## Results for crystals that contain tungsten: maximum zone-centre phonon frequency without LO shift, band gap and volume per atom

Here are 8 crystals that contain tungsten with their maximum zone-centre phonon frequency without LO shift, band gap and volume per atom, calculated with rVV10 using the unnamed plane-wave code.

```
crystal           max. phonon at Γ, no LO shift (cm⁻¹)  band gap (eV)  volume per atom (Å³)
WTe2 (R3m)                                       227.5            0.9                 26.76
Zr2TiWTe8 (C2/m)                                 230.2            0.0                 28.94
WMo3Te8 (Pmm2)                                   271.5            0.7                 26.60
W2TeSe3 (P3m1)                                   282.9            0.8                 22.59
WMoSe4 (P-6m2)                                   329.6            0.8                 21.36
TaW3Se2S6 (P3m1)                                 402.4            0.0                 19.62
W2MoS6 (P3m1)                                    444.7            0.8                 18.54
WTe3O12 (Pmm2)                                   948.3            0.0                 12.38
```

On the whole, the volume per atom falls as the maximum zone-centre phonon frequency without LO shift rises in this table. Zr2TiWTe8 and WTe2 go the other way. The maximum zone-centre phonon frequency without LO shift is 230.2 cm⁻¹ for Zr2TiWTe8 and 227.5 cm⁻¹ for WTe2, so higher for Zr2TiWTe8, but the volume per atom of Zr2TiWTe8 is larger, 28.94 Å³ against 26.76 Å³. Of all the crystals here, WTe3O12 has the highest maximum zone-centre phonon frequency without LO shift (948.3 cm⁻¹) and WTe2 the lowest (227.5 cm⁻¹).